Results for crystals of space group P4mm that contain ruthenium: density of states near the Fermi level, volume per atom and minimum optical phonon frequency

The table below lists the density of states near the Fermi level, volume per atom and minimum optical phonon frequency of 9 crystals of space group P4mm that contain ruthenium, calculated with PBEsol in VASP 6.6.1. The mean atomic mass follows from the chemical formula, so it does not depend on the calculations.

| crystal | mean atomic mass (u) | DOS within 0.2 eV of the Fermi level (states/eV per atom) | volume per atom (Å³) | min. optical phonon at Γ (cm⁻¹) |
|---|---|---|---|---|
| NiRuSi2 | 54 | 0.46 | 12.17 | 162 |
| TiAlNiRu | 59 | 0.38 | 13.12 | 171 |
| Ti2CuRu | 65 | 0.92 | 14.06 | 153 |
| NbAlCoRu | 70 | 0.71 | 13.60 | 162 |
| NbAlRhRu | 81 | 0.64 | 14.33 | 135 |
| CuRuMo2 | 89 | 1.01 | 13.98 | 91 |
| ScTaFeRu | 96 | 0.37 | 14.93 | 113 |
| TaAlRhRu | 103 | 0.58 | 14.37 | 128 |
| ZnIrRuSn | 119 | 0.38 | 14.87 | 94 |

For most pairs of crystals, the one with the higher mean atomic mass has the lower minimum optical phonon frequency. One counterexample is TaAlRhRu, whose mean atomic mass of 103 u is higher than that of CuRuMo2 (89 u). Its minimum optical phonon frequency of 128 cm⁻¹ is nevertheless higher than the 91 cm⁻¹ found for CuRuMo2. Of all entries, TiAlNiRu shows the highest minimum optical phonon frequency and CuRuMo2 the lowest, with values of 171 cm⁻¹ and 91 cm⁻¹.